# Crystals of space group Pmn2_1 and their computed effective electron mass, band gap and effective hole mass

Below are effective electron mass, band gap and effective hole mass of 8 crystals of space group Pmn2_1. They come from GLLB-SC calculations run in GPAW 26.7.0. The geometries used here were relaxed with rev-vdW-DF2 first.

| crystal | electron mass (mₑ) | band gap (eV) | hole mass (mₑ) |
|---|---|---|---|
| SiSnSe2F2 | 2.76 | 2.3 | 1.2 |
| Ge2IN | 0.59 | 1.4 | 0.5 |
| CdPbTe2 | 0.46 | 1.2 | 0.3 |
| SiSnTe2F2 | 0.45 | 1.1 | 0.8 |
| CdPbSe2 | 0.45 | 0.3 | 0.2 |
| Ge2NCl | 0.41 | 1.3 | 0.8 |
| Ge2BrN | 0.31 | 1.4 | 0.8 |
| Ge2NF | 0.27 | 1.3 | 0.8 |

The largest effective electron mass belongs to SiSnSe2F2. The smallest belongs to Ge2NF. In these data, the effective electron mass does not follow the band gap in any clear way.